### Crystals of four elements: Young's modulus, band gap and minimum optical phonon frequency

For 10 crystals of four elements, the Young's modulus, band gap and minimum optical phonon frequency were calculated with LDA, using VASP 6.6.1, and the results are collected in the table. The column of mean atomic mass comes from the formula, not from the calculations.

| crystal | Young's modulus (GPa) | mean atomic mass (u) | band gap (eV) | min. optical phonon at Γ (cm⁻¹) |
|---|---|---|---|---|
| ZnGa2Se2S2 (Cmm2) | 82.07 | 61 | 1.3 | 81.8 |
| LiHf2BiO6 (Fm-3m) | 226.08 | 67 | 1.0 | -301.1 |
| CsKHI (P4mm) | 8.87 | 75 | 2.7 | 26.1 |
| ZnAl2Se2S2 (Cmm2) | 78.73 | 49 | 2.0 | 96.2 |
| PbBiClO2 (Cmcm) | 67.56 | 97 | 1.9 | 73.2 |
| Al2Ga2PN3 (Pmm2) | 208.27 | 33 | 0.0 | 114.7 |
| AlBAsN (R3m) | 260.69 | 32 | 0.1 | 153.5 |
| YScAl2N4 (P2/m) | 341.96 | 30 | 0.5 | 125.8 |
| BaSrHf2O6 (Fm-3m) | 282.61 | 68 | 3.6 | -140.5 |
| ZnCdSb3I (Cc) | 45.94 | 112 | 0.9 | 31.6 |

No crystal here exceeds YScAl2N4 in Young's modulus, which reaches 341.96 GPa, and none falls below CsKHI, which comes to 8.87 GPa. Crystals with a higher Young's modulus tend to have a lower mean atomic mass. BaSrHf2O6 and ZnAl2Se2S2 go against this tendency: BaSrHf2O6 has the higher Young's modulus (282.61 GPa against 78.73 GPa), yet its mean atomic mass is higher, 68 u against 49 u. A mean Young's modulus of 270.31 GPa is found for the 3 crystals that contain nitrogen, compared with 113.12 GPa for all others.

In the phonon table, negative frequencies stand for imaginary ones. An imaginary frequency means that the structure is not stable in this form.